The table gives band gap, effective electron mass and effective hole mass of 13 crystals that contain sulfur. These are calculated values, obtained with LDA in VASP. The input structures had already been relaxed using r2SCAN.

| crystal | structure | band gap (eV) | electron mass (mₑ) | hole mass (mₑ) |
|---|---|---|---|---|
| Zn3HgSe2S2 | Cm | 0.300 | 0.065 | 0.2 |
| Zn5TeSe3S | Imm2 | 0.870 | 0.088 | 0.2 |
| Cd12TeSeS10 | P1 | 0.531 | 0.083 | 0.3 |
| Zn3HgS4 | P3m1 | 0.664 | 0.108 | 0.4 |
| Mg6Se5S | P-62m | 2.320 | 0.144 | 0.4 |
| NaLiY2S4 | Cm | 1.582 | 0.483 | 0.5 |
| Ga2CdS4 | Ama2 | 0.854 | 0.208 | 0.5 |
| K2Na2H4SeS3 | Cm | 2.564 | 0.326 | 0.8 |
| HfSiS4 | I4_1/amd | 1.561 | 0.343 | 1.0 |
| HfTiSi2S8 | I-4m2 | 0.774 | 1.645 | 1.0 |
| MgIn4HgS8 | F-43m | 0.700 | 0.084 | 1.1 |
| AgHgSI | Pmma | 1.065 | 0.234 | 1.2 |
| La4C4S3O | Cm | 1.848 | 2.415 | 2.2 |

K2Na2H4SeS3 has the largest band gap in the table, at 2.564 eV. Zn3HgSe2S2 has the smallest, at 0.300 eV. The trend is positive. Crystals whose band gap is larger usually show a larger effective electron mass.

Compare Mg6Se5S and HfTiSi2S8. Band gap: 2.320 eV and 0.774 eV. Effective electron mass: 0.144 mₑ and 1.645 mₑ. So Mg6Se5S has the larger band gap but the smaller effective electron mass. Mean band gap: 0.611 eV for the 3 crystals that contain zinc, 1.380 eV for the rest. Band gaps from LDA are usually smaller than measured ones.